# Density, lattice parameter a and minimum direct gap for crystals of space group P-43m

We calculated the density, lattice parameter a and minimum direct gap of 6 crystals of space group P-43m with MS2, using VASP. The values are collected below.

```
crystal,density (g/cm³),a (Å),minimum direct gap (eV)
GaAl3N4,4.1,4.3894,3.733
Sn3As4,5.7,5.7587,0.871
In4AsP3,4.9,5.9515,0.728
Si7Sn,3.0,5.5696,0.612
In4SbP3,5.0,6.0563,0.331
In4As3P,5.4,6.0466,0.223
```

The minimum direct gap and the lattice parameter a tend to move in opposite directions: where the minimum direct gap is larger, the lattice parameter a is usually smaller. Sn3As4 goes against this tendency. Its minimum direct gap is larger than that of Si7Sn (0.871 eV against 0.612 eV), yet its lattice parameter a is larger (5.7587 Å against 5.5696 Å).